## Calculated density, formation energy and maximum zone-centre phonon frequency without LO shift of crystals of three elements

We calculated the density, formation energy and maximum zone-centre phonon frequency without LO shift for 16 crystals of three elements with PET-MAD-S 1.6 in UPET. The results are given in the table.

```json
[
  {"crystal": "ZnPbTe2", "structure": "P-4m2", "density (g/cm³)": 5.9, "formation energy (eV/atom)": -0.37, "max. phonon at Γ, no LO shift (cm⁻¹)": 158.5},
  {"crystal": "WGeTe8", "structure": "P422", "density (g/cm³)": 6.5, "formation energy (eV/atom)": 0.12, "max. phonon at Γ, no LO shift (cm⁻¹)": 174.9},
  {"crystal": "HgPbS2", "structure": "R-3m", "density (g/cm³)": 8.2, "formation energy (eV/atom)": -0.39, "max. phonon at Γ, no LO shift (cm⁻¹)": 237.8},
  {"crystal": "BaAsF", "structure": "Cmcm", "density (g/cm³)": 5.4, "formation energy (eV/atom)": -2.62, "max. phonon at Γ, no LO shift (cm⁻¹)": 242.3},
  {"crystal": "Li3WBr6", "structure": "Fm-3m", "density (g/cm³)": 4.1, "formation energy (eV/atom)": -0.93, "max. phonon at Γ, no LO shift (cm⁻¹)": 253.6},
  {"crystal": "Ga5GePb2", "structure": "P3m1", "density (g/cm³)": 7.0, "formation energy (eV/atom)": 0.10, "max. phonon at Γ, no LO shift (cm⁻¹)": 285.8},
  {"crystal": "Y2BiP3", "structure": "P-6m2", "density (g/cm³)": 5.5, "formation energy (eV/atom)": -1.00, "max. phonon at Γ, no LO shift (cm⁻¹)": 295.6},
  {"crystal": "Li3Mg2Bi2", "structure": "C2/m", "density (g/cm³)": 4.9, "formation energy (eV/atom)": -0.15, "max. phonon at Γ, no LO shift (cm⁻¹)": 415.2},
  {"crystal": "Lu3InC", "structure": "Pm-3m", "density (g/cm³)": 10.2, "formation energy (eV/atom)": -0.72, "max. phonon at Γ, no LO shift (cm⁻¹)": 420.8},
  {"crystal": "Si3Ge2Sn", "structure": "Imm2", "density (g/cm³)": 4.1, "formation energy (eV/atom)": 0.08, "max. phonon at Γ, no LO shift (cm⁻¹)": 462.1},
  {"crystal": "ZrNbN2", "structure": "I4_1/amd", "density (g/cm³)": 7.7, "formation energy (eV/atom)": -1.53, "max. phonon at Γ, no LO shift (cm⁻¹)": 486.6},
  {"crystal": "NaGaF4", "structure": "R-3m", "density (g/cm³)": 4.2, "formation energy (eV/atom)": -2.83, "max. phonon at Γ, no LO shift (cm⁻¹)": 576.8},
  {"crystal": "Nb3CN2", "structure": "Immm", "density (g/cm³)": 8.0, "formation energy (eV/atom)": -1.03, "max. phonon at Γ, no LO shift (cm⁻¹)": 646.0},
  {"crystal": "B3PN2", "structure": "Imm2", "density (g/cm³)": 3.3, "formation energy (eV/atom)": -0.59, "max. phonon at Γ, no LO shift (cm⁻¹)": 1042.8},
  {"crystal": "Na2NCl", "structure": "P-6m2", "density (g/cm³)": 2.1, "formation energy (eV/atom)": -1.01, "max. phonon at Γ, no LO shift (cm⁻¹)": 1432.2},
  {"crystal": "ScAgC2", "structure": "P4/nmm", "density (g/cm³)": 5.7, "formation energy (eV/atom)": 0.11, "max. phonon at Γ, no LO shift (cm⁻¹)": 1504.0}
]
```

- The formation energy did not follow the maximum zone-centre phonon frequency without LO shift in any clear way here.
- Averaged over the 3 crystals that contain germanium, the formation energy was 0.10 eV/atom. The remaining crystals averaged −1.00 eV/atom.
- The formation energy was highest for WGeTe8 and lowest for NaGaF4, with values of 0.12 eV/atom and −2.83 eV/atom.
- A useful comparison was that of HgPbS2 with BaAsF. Their maximum zone-centre phonon frequencies without LO shift of 237.8 cm⁻¹ and 242.3 cm⁻¹ were almost equal, while their formation energies of −0.39 eV/atom and −2.62 eV/atom were not.